# Worked example: elastic constant C12 and density of crystals that contain selenium

Below are 7 crystals that contain selenium. For each one the elastic constant C12 and density were calculated with PBE+D3(BJ), using CP2K 2026.2.

\begin{tabular}{lrrr}
\hline
crystal & structure & C12 (GPa) & density (g/cm³) \\
\hline
Bi2SeO2 & I4/mmm & 73 & 9.29 \\
Zn3TeSe2 & P-3m1 & 52 & 6.61 \\
Sb2Se3 & R-3m & 25 & 6.03 \\
CdSe & wurtzite & 44 & 5.47 \\
GaInSe2 & P6\_3mc & 22 & 5.23 \\
GeSeS & P3m1 & 40 & 4.88 \\
GaInSeS & P-6m2 & 24 & 4.83 \\
\hline
\end{tabular}

The density and the elastic constant C12 mostly rise together. A crystal with a higher density usually has a higher elastic constant C12. The trend has exceptions. One is Sb2Se3. Its density is 6.03 g/cm³, above the 5.47 g/cm³ of CdSe. But its elastic constant C12, 25 GPa, is lower than the 44 GPa of CdSe.